# Memo on ionisation energy, electron affinity and minimum direct gap of films with (0001) faces

Below are the ionisation energy, electron affinity and minimum direct gap for 7 films with (0001) faces. All values come from PBE calculations that I ran in VASP.

```
crystal	crystal structure	film	ionisation energy (eV)	electron affinity (eV)	minimum direct gap (eV)
TiZnO3(0001)	R-3	18.8 Å	6.354	3.3	3.114
MgTiO3(0001)	R-3	14.0 Å	4.300	2.0	2.312
YIn3O6(0001)	–	10 Å, Y at the surface	3.683	1.9	1.968
Si(0001)	P6_3/mmc	12.7 Å, H-capped	4.569	3.8	1.275
Ge(0001)	P6_3/mmc	6.6 Å, H-capped	4.652	4.1	0.552
Na3P(0001)	P6_3/mmc	17.7 Å	2.669	2.2	0.447
Rh2O3(0001)	R-3c	9.4 Å	4.998	4.6	0.437
```

The data show a positive link between ionisation energy and electron affinity, although some crystals may not follow it. One exception is TiZnO3(0001): its ionisation energy is higher than that of Ge(0001) (6.354 eV against 4.652 eV), yet its electron affinity is smaller (3.3 eV against 4.1 eV).